Below are mean nearest-neighbour distance and surface energy of 11 films that contain tungsten, calculated with MACE-MPA-0 using MACE 0.3.16.

| crystal | crystal structure | film | mean nearest-neighbour distance (Å) | surface energy (J/m²) |
|---|---|---|---|---|
| CoW2B2(100) | Immm | 7.9 Å | 2.08 | 3.951 |
| WMo3C4(100) | Imm2 | 5.8 Å | 2.10 | 3.277 |
| ReW3(010) | Immm | 6.6 Å | 2.70 | 2.984 |
| NbW4(010) | Fmmm | 4.5 Å | 2.66 | 2.916 |
| WMoC2(10-10) | P-3m1 | 10.1 Å | 2.16 | 2.789 |
| TaW2Mo3(010) | Cmm2 | 4.5 Å | 2.65 | 2.751 |
| TiWSi2(100) | Imm2 | 4.6 Å | 2.50 | 2.014 |
| Cr2WSi6(001) | C222 | 6.4 Å | 2.52 | 1.773 |
| WMoN2(11-20) | P3m1 | 7.3 Å | 1.99 | 1.374 |
| WMoGe2(10-10) | P-3m1 | 5.4 Å | 2.63 | 1.351 |
| WAs2(100) | C2/m | 11.9 Å | 2.58 | 1.266 |

Sorting the table by mean nearest-neighbour distance leaves the surface energy without any clear pattern. The highest surface energy in the table belongs to CoW2B2(100), at 3.951 J/m², and the lowest to WAs2(100), at 1.266 J/m².